This table collects formation energy, maximum atomic spin moment and density for 9 crystals that contain iron, all obtained from r2SCAN calculations in the unnamed code.

```
crystal	structure	formation energy (eV/atom)	max. spin moment of an atom (μB)	density (g/cm³)
In5Fe6Pb	Immm	0.1010	2.665	8.22
Fe7RhRe4Si4	P-43m	0.0601	1.697	11.54
FeRu5Sn6	C2/m	-0.0582	2.997	9.04
MnFeNi6	Cmmm	-0.1830	3.556	8.73
FeCoRuGe	F-43m	-0.2049	3.161	9.56
FeCo2Ge	Heusler	-0.2215	3.143	8.82
FeCo	CsCl type	-0.2352	3.104	8.33
Cr2FeS4	spinel	-0.9517	3.258	3.88
BaSrFe6O8	Immm	-1.6720	3.331	4.83
```

Crystals with a higher formation energy mostly have a smaller maximum atomic spin moment. MnFeNi6 departs from the tendency relative to FeCo: a higher formation energy (-0.1830 eV/atom against -0.2352 eV/atom) with a larger maximum atomic spin moment (3.556 μB against 3.104 μB). The maximum atomic spin moment is largest for MnFeNi6, at 3.556 μB, and smallest for Fe7RhRe4Si4, at 1.697 μB.